Worked example: band gap and mean nearest-neighbour distance of crystals that contain tellurium

In the table that follows, each of 10 crystals that contain tellurium is listed with its band gap and mean nearest-neighbour distance, as calculated in VASP 6.6.1 with HSE06.

| crystal | structure | band gap (eV) | mean nearest-neighbour distance (Å) |
|---|---|---|---|
| Li2HgSiTe3S | Cm | 1.58 | 2.4214 |
| Mg4TeS3 | Cm | 2.81 | 2.4921 |
| SiTe2 | P4_12_12 | 1.43 | 2.5026 |
| In6Te2SeS12 | I4/m | 2.43 | 2.5092 |
| AlCuTe2 | Pmn2_1 | 0.97 | 2.5741 |
| Cu2HgSnTe4 | Ama2 | 0.46 | 2.6561 |
| MgAg2SnTe4 | Ama2 | 0.82 | 2.7716 |
| AlInTe2 | I4/mcm | 0.28 | 2.8224 |
| CdPb4Te5 | C2/m | 0.74 | 3.1590 |
| SnPb5Te6 | C2/m | 0.91 | 3.2195 |

The mean nearest-neighbour distance and the band gap tend to move in opposite directions: where the mean nearest-neighbour distance is larger, the band gap is usually smaller. SnPb5Te6 and Cu2HgSnTe4 go against this tendency. SnPb5Te6 has the larger mean nearest-neighbour distance (3.2195 Å against 2.6561 Å), yet its band gap is larger: 0.91 eV against 0.46 eV.